The table lists the volume per atom and degree of spin polarisation near the Fermi level of 16 crystals that contain germanium, calculated with PBE in VASP 6.6.1.

| crystal | volume per atom (Å³) | degree of spin polarisation (%) |
|---|---|---|
| Mn2Ni4HgGe (R-3m) | 13.13 | 23.78 |
| MnCoNiGe (F-43m) | 12.10 | 46.06 |
| CoGe2 (CdI2 type) | 14.88 | 20.55 |
| Ti3Co3SiGe2 (P-6) | 13.53 | 6.74 |
| CdCuGe2O6 (R3) | 11.05 | 99.86 |
| Co6Si2Ge (P-62m) | 11.64 | 52.76 |
| CaMn2Ge2 (I4/mmm) | 17.57 | 32.26 |
| ZnCo2Ge (Heusler) | 11.85 | 39.51 |
| MnCuGe2O6 (R3) | 10.43 | 6.51 |
| Fe3Ge (Fm-3m) | 11.69 | 19.76 |
| Al2CoNi2Ge (P4mm) | 12.21 | 4.78 |
| GdHf2Ge2 (I4/mmm) | 21.89 | 8.72 |
| MgCo4Ge (P-6m2) | 12.14 | 59.63 |
| CrGeTe2 (Pnnm) | 25.63 | 98.09 |
| DyFe2Ge2 (I4/mmm) | 16.23 | 74.18 |
| Mn3Co3Ge2 (Amm2) | 11.76 | 15.19 |

The degree of spin polarisation near the Fermi level ranged from 4.78 % for Al2CoNi2Ge to 99.86 % for CdCuGe2O6. No clear relation between the volume per atom and the degree of spin polarisation near the Fermi level was found in this table. For MnCoNiGe and Al2CoNi2Ge, the volume per atom was almost equal, 12.10 Å³ versus 12.21 Å³, while the degree of spin polarisation near the Fermi level was 46.06 % for MnCoNiGe and 4.78 % for Al2CoNi2Ge.